### Results for crystals that contain germanium: mean nearest-neighbour distance, maximum zone-centre phonon frequency without LO shift and minimum optical phonon frequency

Listed below are the mean nearest-neighbour distance, maximum zone-centre phonon frequency without LO shift and minimum optical phonon frequency of 13 crystals that contain germanium, each of them calculated at the MACE-MPA-0 level with MACE.

```
crystal             mean nearest-neighbour distance (Å)  max. phonon at Γ, no LO shift (cm⁻¹)  min. optical phonon at Γ (cm⁻¹)
Fe2SiGe (P2_1)                                    2.316                                   347                              137
HfSi2GeO8 (Pm)                                    1.847                                   871                              131
Ti3V3Si2Ge (P-62m)                                2.523                                   366                              128
Si2Ge (I-4m2)                                     2.392                                   393                              105
Nb3Co3SiGe2 (P-6)                                 2.461                                   391                               83
SiGe5 (P-62m)                                     2.434                                   392                               77
SiGe3 (P6_3mc)                                    2.426                                   343                               58
PdPt5Si5Ge (Pmm2)                                 2.444                                   370                               43
BaSrZrGeO6 (F-43m)                                2.144                                   719                               43
NbCo6Ge6 (P6/mmm)                                 2.438                                   322                              -39
CdAu2Ru2Ge (P-6m2)                                2.664                                   221                              -85
MgGe2TeO6 (Fm-3m)                                 2.098                                   806                             -263
ZnIn2GeO6 (I4/m)                                  1.957                                   819                             -275
```

In most cases, a crystal whose maximum zone-centre phonon frequency without LO shift is higher than that of another has the smaller mean nearest-neighbour distance of the two, though some pairs depart from this pattern. An exception can be seen in Nb3Co3SiGe2 compared with SiGe3, since Nb3Co3SiGe2 has a higher maximum zone-centre phonon frequency without LO shift (391 cm⁻¹ as opposed to 343 cm⁻¹) but a larger mean nearest-neighbour distance (2.461 Å as opposed to 2.426 Å). Another case runs against the trend. Although the maximum zone-centre phonon frequency without LO shift of Ti3V3Si2Ge is higher than that of NbCo6Ge6 (366 cm⁻¹ versus 322 cm⁻¹), the mean nearest-neighbour distance of Ti3V3Si2Ge is larger, at 2.523 Å compared with 2.438 Å. The mean maximum zone-centre phonon frequency without LO shift is 804 cm⁻¹ among the 4 crystals that contain oxygen and 349 cm⁻¹ among those that do not. In the table of phonon frequencies, a negative entry denotes an imaginary frequency, which shows that the structure is not stable in the form considered here.